Using the unnamed code at the r2SCAN level, we obtain the minimum optical phonon frequency, volume per atom, basal-plane lattice thermal conductivity at 300 K and minimum direct gap for 10 crystals of space group P3m1 that contain sulfur. The table below summarizes them.

| crystal | min. optical phonon at Γ (cm⁻¹) | volume per atom (Å³) | basal-plane lattice thermal conductivity at 300 K (W/(m K)) | minimum direct gap (eV) |
|---|---|---|---|---|
| Cd2HgS3 | 25.53 | 25.6 | 2.6 | 0.759 |
| Cd6Te3Se2S | 19.07 | 31.4 | 3.6 | 0.574 |
| Cd2SeS | 37.74 | 27.1 | 7.5 | 1.216 |
| ZnCd5S6 | 25.87 | 24.4 | 7.9 | 1.603 |
| Zn6Te3Se2S | 28.68 | 25.1 | 8.3 | 0.952 |
| Zn5CdSe2S4 | 31.38 | 21.5 | 10.3 | 1.916 |
| Zn3TeS2 | 47.42 | 22.4 | 11.2 | 0.767 |
| MgZn3SeS3 | 52.70 | 21.1 | 15.0 | 2.238 |
| Zn3Se2S | 34.75 | 21.7 | 15.1 | 1.972 |
| MgZn3S4 | 53.65 | 20.3 | 20.3 | 2.864 |

The volume per atom spans a range from 20.3 Å³ for MgZn3S4 to 31.4 Å³ for Cd6Te3Se2S. A higher basal-plane lattice thermal conductivity at 300 K tends to go with a smaller volume per atom in this table. One exception concerns Cd6Te3Se2S and Cd2HgS3: Cd6Te3Se2S has the higher basal-plane lattice thermal conductivity at 300 K, 3.6 W/(m K) compared with 2.6 W/(m K), but its volume per atom, 31.4 Å³, is larger than the 25.6 Å³ of Cd2HgS3.